## Numerical results for crystals that contain scandium: elastic constant C11, Poisson's ratio, elastic constant C12 and volume per atom

For 7 crystals that contain scandium, the elastic constant C11, Poisson's ratio, elastic constant C12 and volume per atom were calculated with r2SCAN+rVV10, using VASP, and are listed below.

```
crystal    structure  C11 (GPa)  Poisson's ratio  C12 (GPa)  volume per atom (Å³)
ScN        rock salt     431.35             0.19      109.8                 11.39
Sc2Te2Se        R-3m      88.34             0.23       21.0                 27.60
BaScO2F       P4/mmm     263.33             0.24       90.0                 14.36
ScGa3     Cu3Au type     155.41             0.27       51.5                 16.71
ScGaN2          R-3m     449.23             0.28      142.2                 10.38
ScPt3     Cu3Au type     331.41             0.30      175.4                 15.67
ScPd3     Cu3Au type     224.85             0.32      138.6                 15.60
```

As a tendency, the crystals with the higher elastic constants C11 have the smaller volumes per atom. Compared with BaScO2F, ScPt3 has a higher elastic constant C11 (331.41 GPa against 263.33 GPa) but a volume per atom that is larger (15.67 Å³ against 14.36 Å³). This pair runs against the tendency. The volume per atom is largest for Sc2Te2Se, at 27.60 Å³, and smallest for ScGaN2, at 10.38 Å³.